Below are defect formation energy and maximum gap near the Fermi level of 10 point defects in crystals that contain nitrogen, calculated with PBEsol using GPAW.

\begin{tabular}{lrrrr}
\hline
crystal & crystal structure & defect & defect formation energy (eV) & max. gap near the Fermi level (eV) \\
\hline
ZnSnN2 & R3m & N vacancy (next to 1 Sn and 3 Zn), cell of 27 atoms & 0.01 & 0.4 \\
Sn3N4 & P6\_3/m & N interstitial, cell of 29 atoms & 0.81 & 0.4 \\
Ge3N4 & P31c & O interstitial, cell of 29 atoms & 1.13 & 2.3 \\
MgSiN2 & P3m1 & Si-on-Mg antisite, cell of 36 atoms & 1.54 & 1.7 \\
ZrCdN2 & R-3m & Cd vacancy, cell of 27 atoms & 2.33 & 1.8 \\
Si2Ge3SnN8 & C2 & Ge-on-Si antisite, cell of 28 atoms & 2.42 & 1.8 \\
Sc2AlInN4 & Pmm2 & In-on-Al antisite, −1.6\% biaxial strain in the (001) plane, cell of 32 atoms & 2.70 & 1.3 \\
Ca2ZnN2 & I4/mmm & Zn-on-Ca antisite, cell of 25 atoms & 3.00 & 0.7 \\
YScInN3 & P3m1 & In-on-Y antisite, cell of 24 atoms & 3.97 & 1.2 \\
ZnSiN2 & R3m & Si-on-N antisite (next to 3 Si and 1 Zn), cell of 28 atoms & 4.33 & 1.3 \\
\hline
\end{tabular}

At the top of the range in defect formation energy stands the Si-on-N antisite in ZnSiN2 with 4.33 eV. At the bottom stands the N vacancy in ZnSnN2 with 0.01 eV. The defect formation energy and the maximum gap near the Fermi level of these crystals vary independently, as far as the table shows. For the 3 entries that contain tin, the mean defect formation energy comes to 1.08 eV, while the rest come to 2.71 eV.